For 10 crystals of three elements, the density of states near the Fermi level, density, Fermi velocity and mean nearest-neighbour distance were calculated with SCAN, using GPAW. The results are given in the following table.

```
crystal                DOS within 0.2 eV of the Fermi level (states/eV per atom)  density (g/cm³)  mean Fermi velocity (×10⁵ m/s)  mean nearest-neighbour distance (Å)
Li2AlRh (F-43m)                                                             0.31              4.6                             8.3                                 2.57
Al2NiCu (P3m1)                                                              0.40              5.6                             5.8                                 2.45
Li2GaRh (F-43m)                                                             0.31              6.0                             8.3                                 2.56
Li2InRh (F-43m)                                                             0.33              6.3                             8.0                                 2.70
AlInCu (half-Heusler)                                                       0.27              6.4                            12.6                                 2.59
Ti2CuAg (P4mm)                                                              0.55              7.2                             3.8                                 2.67
AlInAu (half-Heusler)                                                       0.28              9.2                            12.7                                 2.70
Ni2CuSn (F-43m)                                                             0.53              9.7                             6.4                                 2.56
Cu2AuSn (F-43m)                                                             0.21             11.7                            12.3                                 2.73
Cu2AuBi (F-43m)                                                             0.46             12.6                             6.4                                 2.84
```

The data indicate that a lower Fermi velocity is usually found alongside a higher density of states near the Fermi level. Against the tendency, AlInAu shows a higher density of states near the Fermi level than Cu2AuSn (0.28 states/eV per atom against 0.21 states/eV per atom) together with a higher Fermi velocity (12.7 ×10⁵ m/s against 12.3 ×10⁵ m/s).